Gap between filled and empty levels and maximum shift of a host atom for a set of tin interstitials

For this part of the work we calculated the gap between filled and empty levels and maximum shift of a host atom of 10 tin interstitials, using PBEsol as implemented in VASP 6.6.1, and the results are collected in the table below.

\begin{tabular}{lrrrr}
\hline
crystal & crystal structure & defect & gap between filled and empty levels (eV) & max. shift of a host atom (Å) \\
\hline
SnC & P3m1 & Sn interstitial, cell of 31 atoms & 0.2 & 0.9 \\
Mg2SiSnN4 & I-4 & Sn interstitial, cell of 33 atoms & 0.4 & 1.7 \\
Sn4TeS7 & R3m & Sn interstitial, cell of 25 atoms & 0.0 & 0.2 \\
Ge5SnN8 & Pm & Sn interstitial, cell of 29 atoms & 0.8 & 1.1 \\
Si4SnC5 & P3m1 & Sn interstitial, cell of 31 atoms & 0.5 & 1.5 \\
CsRbSn2Pb2O7 & P3 & Sn interstitial, cell of 27 atoms & 0.9 & 2.9 \\
Si5SnN8 & Pm & Sn interstitial, cell of 29 atoms & 1.4 & 0.9 \\
Cs2SnI4BrCl & I4mm & Sn interstitial, cell of 37 atoms & 0.0 & 0.3 \\
Ca6GeSnO2 & Fm-3m & Sn interstitial, cell of 31 atoms & 0.0 & 1.9 \\
YNbNi2Sn2 & R3m & Sn interstitial, cell of 25 atoms & 0.0 & 2.4 \\
\hline
\end{tabular}

No consistent trend links the gap between filled and empty levels to the maximum shift of a host atom across these crystals. For the rest of the table the mean gap between filled and empty levels is 0.2 eV, whereas for the 3 crystals that contain nitrogen it is 0.9 eV.